Results for crystals that contain oxygen: effective electron mass, minimum direct gap and mean nearest-neighbour distance

For 17 crystals that contain oxygen, the effective electron mass, minimum direct gap and mean nearest-neighbour distance were calculated with PBEsol using VASP. The results are collected in the following table.

| crystal | electron mass (mₑ) | minimum direct gap (eV) | mean nearest-neighbour distance (Å) |
|---|---|---|---|
| SrTaNO2 (I4/mcm) | 0.442 | 0.778 | 2.1383 |
| Mg3BeO4 (P3m1) | 0.378 | 3.921 | 1.8400 |
| Be3PbO4 (P-62c) | 1.624 | 3.367 | 1.7081 |
| BaZrAl2O6 (P2_1/c) | 0.478 | 3.976 | 1.8703 |
| Y2WO6 (Ccce) | 2.202 | 2.830 | 1.9868 |
| BaSc2ZrO6 (P4/mmm) | 0.745 | 1.330 | 2.1347 |
| BaCaZrTiO6 (F-43m) | 0.574 | 2.373 | 2.1469 |
| SnSiO4 (P-3m1) | 0.449 | 1.821 | 1.7325 |
| AlHO2 (Pmn2_1) | 0.386 | 6.033 | 1.3610 |
| LaScO3 (I4/mcm) | 0.800 | 3.209 | 2.1382 |
| Zn2Sn3O8 (P6_3mc) | 0.210 | 1.380 | 2.0323 |
| HfZn4SnO8 (P2/m) | 0.244 | 1.652 | 1.9575 |
| LiZn3SbO6 (R-3c) | 0.237 | 1.528 | 1.9816 |
| CsNaSeO4 (P-3m1) | 0.502 | 3.463 | 1.9751 |
| HfTi2Pb3O9 (P-3m1) | 0.661 | 2.180 | 2.0956 |
| Y2GeO5 (C2/c) | 0.458 | 4.119 | 1.9184 |
| CaBiAsO6 (P312) | 0.411 | 1.853 | 1.9509 |

The mean nearest-neighbour distance and the effective electron mass do not appear to be related in any systematic way for these crystals. The crystals Y2WO6 and CsNaSeO4 have nearly the same mean nearest-neighbour distance (1.9868 Å and 1.9751 Å) but clearly different values of effective electron mass (2.202 mₑ and 0.502 mₑ). The largest effective electron mass in the table belongs to Y2WO6 (2.202 mₑ), whereas the smallest effective electron mass is found for Zn2Sn3O8 (0.210 mₑ).

Not all of these crystals need exist in practice. Calculations of this kind cannot show whether they can be made, and some exist only on paper.